### Results for band gap, lattice parameter b and lattice parameter a of crystals of space group Pmmm that contain nitrogen

The band gap, lattice parameter b and lattice parameter a of 8 crystals of space group Pmmm that contain nitrogen were calculated with PBE by means of Quantum ESPRESSO 7.5. The values are reported in the table below.

\begin{tabular}{lrrr}
\hline
crystal & band gap (eV) & b (Å) & a (Å) \\
\hline
Hf3Ti5N8 & 0.00 & 4.3852 & 4.3789 \\
Hf2Pb2N3F3 & 0.00 & 4.2402 & 4.0983 \\
Sc3InN4 & 0.75 & 4.5713 & 3.2338 \\
Sc4GaInN6 & 1.00 & 4.5415 & 3.1955 \\
ZrHfNb2N4 & 0.00 & 4.4942 & 3.1743 \\
ZrHfTi2N4 & 0.00 & 4.4287 & 3.1365 \\
Sc2AlInN4 & 0.88 & 4.5116 & 3.1284 \\
Sc3AlN4 & 0.35 & 4.4592 & 3.1141 \\
\hline
\end{tabular}

The largest lattice parameter b in the table is found for Sc3InN4 (4.5713 Å), and the smallest lattice parameter b for Hf2Pb2N3F3 (4.2402 Å). A tendency is seen for the band gap to increase with the lattice parameter b: crystals with a larger lattice parameter b mostly show a larger band gap. Comparison of Sc3InN4 with Sc4GaInN6 shows a departure from this pattern. The lattice parameter b of Sc3InN4 is larger (4.5713 Å compared with 4.5415 Å), whereas its band gap is smaller (0.75 eV compared with 1.00 eV).